### Crystals that contain antimony: volume per atom, Fermi velocity, formation energy and density of states near the Fermi level

For 6 crystals that contain antimony, the table gives volume per atom, Fermi velocity, formation energy and density of states near the Fermi level. The values come from PBE calculations run in VASP. These results say nothing about whether every crystal here can be made. Some are known only on paper.

```
crystal          volume per atom (Å³)  mean Fermi velocity (×10⁵ m/s)  formation energy (eV/atom)  DOS within 0.2 eV of the Fermi level (states/eV per atom)
Sb2AsN (P-4m2)                 24.966                             4.5                       0.554                                                       0.26
TaCdSb2 (P3m1)                 31.089                             1.7                       0.425                                                       0.88
InBSbN (Cm)                    20.115                             5.5                       0.409                                                       0.43
CuSbTe2 (R3m)                  32.586                             3.6                       0.081                                                       0.37
CuAuSnSb (P3m1)                21.832                             7.7                      -0.085                                                       0.44
LuYBiSb (R3m)                  29.978                             7.0                      -0.959                                                       0.15
```

As a rule, the entries with a larger volume per atom are those with a lower Fermi velocity. CuSbTe2 and TaCdSb2 go against this: CuSbTe2 has the larger volume per atom of the two (32.586 Å³ against 31.089 Å³), yet its Fermi velocity is higher, 3.6 ×10⁵ m/s against 1.7 ×10⁵ m/s. Volume per atom ranges from 20.115 Å³ for InBSbN up to 32.586 Å³ for CuSbTe2.